**Worked example with crystals of space group P6_3mc that contain sulfur and their lattice parameters a**

For this exercise we took 9 crystals of space group P6_3mc that contain sulfur and calculated their lattice parameters a with MACE-MPA-0+D3(BJ), using MACE. The results are in the table. The column with the mean atomic mass was taken from the formulas, not from the calculations.

<table>
<tr><th>crystal</th><th>a (Å)</th><th>mean atomic mass (u)</th></tr>
<tr><td>MoSeS</td><td>3.223</td><td>69.0</td></tr>
<tr><td>HfS2</td><td>3.599</td><td>80.9</td></tr>
<tr><td>HfSeS</td><td>3.657</td><td>96.5</td></tr>
<tr><td>ZrSeS</td><td>3.693</td><td>67.4</td></tr>
<tr><td>SnSeS</td><td>3.721</td><td>76.6</td></tr>
<tr><td>ZnS</td><td>3.804</td><td>48.7</td></tr>
<tr><td>GaInSeS</td><td>3.839</td><td>73.9</td></tr>
<tr><td>ZnHgS2</td><td>3.976</td><td>82.5</td></tr>
<tr><td>CdS</td><td>4.151</td><td>72.2</td></tr>
</table>

The lattice parameter a was largest for CdS at 4.151 Å and smallest for MoSeS at 3.223 Å. In this set of crystals, the mean atomic mass told us little about the lattice parameter a. We saw no clear pattern between them. Averaged over the 5 crystals that contain selenium, the lattice parameter a was 3.627 Å. Averaged over the others, it was 3.882 Å.